Table of mean nearest-neighbour distance, work function and surface energy: films with (100) faces that contain tellurium

Calculated with PBEsol in the unnamed code, the mean nearest-neighbour distance, work function and surface energy of 9 films with (100) faces that contain tellurium are collected in the table below.

| crystal | crystal structure | film | mean nearest-neighbour distance (Å) | work function (eV) | surface energy (J/m²) |
|---|---|---|---|---|---|
| ThSbTe(100) | P4/nmm | 10.9 Å | 3.1475 | 3.8 | 0.91 |
| InPb4Te5(100) | I4/mmm | 4.5 Å | 2.9948 | 4.1 | 0.25 |
| Pb3Te2S(100) | I4/mmm | 6.7 Å | 2.9762 | 4.4 | 0.44 |
| HfGeTe(100) | P4/nmm | 7.7 Å | 2.7733 | 4.4 | 1.32 |
| La2SbTe3(100) | P4/nmm | 11.1 Å | 3.1434 | 4.5 | 0.82 |
| Nb2Te3(100) | C2/m | 12.4 Å | 2.7638 | 4.6 | 0.16 |
| FeCoTe2(100) | Imm2 | 9.8 Å | 2.4540 | 4.6 | 0.82 |
| Cu2SnTe3(100) | Imm2 | 6.5 Å | 2.5453 | 4.7 | 0.40 |
| TlCu2Te2(100) | I4/mmm | 3.9 Å | 2.5906 | 5.0 | 0.32 |

Crystals with a larger work function mostly have a smaller mean nearest-neighbour distance. The tendency fails for TlCu2Te2(100) and FeCoTe2(100). Although TlCu2Te2(100) has the larger work function, 5.0 eV against 4.6 eV, its mean nearest-neighbour distance of 2.5906 Å is larger than the 2.4540 Å of FeCoTe2(100). Of all entries, TlCu2Te2(100) reaches the largest work function (5.0 eV) and ThSbTe(100) the smallest (3.8 eV).